For 9 crystals that contain silicon, the transverse speed of sound and estimated Vickers hardness given below were calculated at the r2SCAN level using VASP 6.6.1.

| crystal | transverse speed of sound (km/s) | estimated Vickers hardness (GPa) |
|---|---|---|
| SiSn3 (P-4m2) | 2.477 | 4.76 |
| SiSn (R-3m) | 2.503 | 4.26 |
| SiSn (P3m1) | 3.060 | 6.35 |
| SiGe3 (P-4m2) | 3.574 | 8.93 |
| Si3Ge5 (P-43m) | 3.807 | 9.38 |
| Si3Sn (Cmcm) | 3.835 | 7.99 |
| Si3Sn (C2/m) | 3.855 | 8.14 |
| Si7Ge (P-43m) | 4.936 | 10.06 |
| SiC3 (Imm2) | 9.195 | 41.99 |

Among the crystals listed, SiC3 has the highest transverse speed of sound (9.195 km/s) and SiSn3 the lowest (2.477 km/s). The table shows a tendency for estimated Vickers hardness and transverse speed of sound to increase together: where the estimated Vickers hardness is higher, the transverse speed of sound is mostly higher. The tendency does not hold for SiGe3 and Si3Sn (Cmcm). Although SiGe3 has a higher estimated Vickers hardness (8.93 GPa, against 7.99 GPa for Si3Sn (Cmcm)), its transverse speed of sound of 3.574 km/s is lower than the 3.835 km/s of Si3Sn (Cmcm). Of the crystals listed, 5 contain tin. Their mean transverse speed of sound is 3.146 km/s, while that of the others is 5.378 km/s.